The table lists band gaps for 8 crystals of space group P6_3/mmc, calculated with HSE06 in VASP. The calculations used structures previously relaxed with PBE. The mean atomic mass is not a calculated result. It follows from the formula.

| crystal | band gap (eV) | mean atomic mass (u) |
|---|---|---|
| Cs2Pt | 2.496 | 153.63 |
| Na2Te | 1.672 | 57.86 |
| Na3P | 1.044 | 24.99 |
| Na3Sb | 0.988 | 47.68 |
| KLiTe2 | 0.800 | 75.31 |
| Na3As | 0.675 | 35.97 |
| Na3Bi | 0.166 | 69.49 |
| TaInS2 | 0.000 | 89.97 |

Sorting by band gap gives no recognizable pattern in mean atomic mass. Replacing one element by its heavier group neighbours gives no steady trend in band gap: Na3P 1.044 eV, Na3As 0.675 eV, Na3Sb 0.988 eV, Na3Bi 0.166 eV. The band gap ranges from 0.000 eV for TaInS2 to 2.496 eV for Cs2Pt.